Set out below are the mean nearest-neighbour distance and minimum direct gap of 9 crystals that contain germanium. Every value was calculated with VASP, using mBEEF.

```
crystal     structure  mean nearest-neighbour distance (Å)  minimum direct gap (eV)
Ca2GeO4        I4/mmm                                 2.00                      4.4
GeO2           P3_121                                 1.74                      4.3
Be2GeSnAs4        I-4                                 2.32                      1.4
SiGeO4            I-4                                 1.63                      5.6
GeTe              R3m                                 2.85                      0.5
BeAg2GeS4         I-4                                 2.24                      2.1
TiGeO4          I-4m2                                 1.89                      3.1
Si7Ge             R3m                                 2.35                      1.9
SiGe3           P-4m2                                 2.42                      1.2
```

A larger mean nearest-neighbour distance tends to go with a smaller minimum direct gap in this table. Compare Ca2GeO4 with GeO2: the mean nearest-neighbour distance is larger for Ca2GeO4 (2.00 Å, against 1.74 Å), whereas the minimum direct gap is larger (4.4 eV, against 4.3 eV). At 5.6 eV, the minimum direct gap of SiGeO4 is the largest in the table, whereas that of GeTe, at 0.5 eV, is the smallest.